The table lists Grüneisen parameter, transverse speed of sound, linear thermal expansion coefficient at 300 K and mean nearest-neighbour distance for 8 crystals that contain lithium, calculated with PET-OMAD-S in UPET.

```json
[
  {"crystal": "LiIn2Pd", "structure": "Heusler", "Grüneisen parameter at 300 K": 2.103, "transverse speed of sound (km/s)": 1.8, "linear thermal expansion at 300 K (×10⁻⁶/K)": 20, "mean nearest-neighbour distance (Å)": 2.8210},
  {"crystal": "LiMgRhSn", "structure": "F-43m", "Grüneisen parameter at 300 K": 1.695, "transverse speed of sound (km/s)": 2.5, "linear thermal expansion at 300 K (×10⁻⁶/K)": 15, "mean nearest-neighbour distance (Å)": 2.7448},
  {"crystal": "LiPt", "structure": "WC type", "Grüneisen parameter at 300 K": 1.099, "transverse speed of sound (km/s)": 2.3, "linear thermal expansion at 300 K (×10⁻⁶/K)": 8, "mean nearest-neighbour distance (Å)": 2.6224},
  {"crystal": "Li2ZnCdAs2", "structure": "P-4m2", "Grüneisen parameter at 300 K": 1.489, "transverse speed of sound (km/s)": 2.6, "linear thermal expansion at 300 K (×10⁻⁶/K)": 19, "mean nearest-neighbour distance (Å)": 2.6042},
  {"crystal": "Li2Se", "structure": "antifluorite", "Grüneisen parameter at 300 K": 1.262, "transverse speed of sound (km/s)": 2.9, "linear thermal expansion at 300 K (×10⁻⁶/K)": 26, "mean nearest-neighbour distance (Å)": 2.5753},
  {"crystal": "Li2Al2SiGe", "structure": "P-4m2", "Grüneisen parameter at 300 K": 1.187, "transverse speed of sound (km/s)": 4.2, "linear thermal expansion at 300 K (×10⁻⁶/K)": 13, "mean nearest-neighbour distance (Å)": 2.5579},
  {"crystal": "Li8TeS3", "structure": "Pm-3m", "Grüneisen parameter at 300 K": 1.473, "transverse speed of sound (km/s)": 3.4, "linear thermal expansion at 300 K (×10⁻⁶/K)": 30, "mean nearest-neighbour distance (Å)": 2.5133},
  {"crystal": "LiCoO2", "structure": "R-3m", "Grüneisen parameter at 300 K": 1.500, "transverse speed of sound (km/s)": 4.2, "linear thermal expansion at 300 K (×10⁻⁶/K)": 13, "mean nearest-neighbour distance (Å)": 1.9503}
]
```

Mean nearest-neighbour distance: maximum 2.8210 Å (LiIn2Pd), minimum 1.9503 Å (LiCoO2). As a tendency, mean nearest-neighbour distance is smaller in crystals whose transverse speed of sound is higher. Compare LiMgRhSn and LiPt: transverse speed of sound 2.5 km/s against 2.3 km/s, mean nearest-neighbour distance 2.7448 Å against 2.6224 Å. Here the higher transverse speed of sound comes with a mean nearest-neighbour distance that is larger.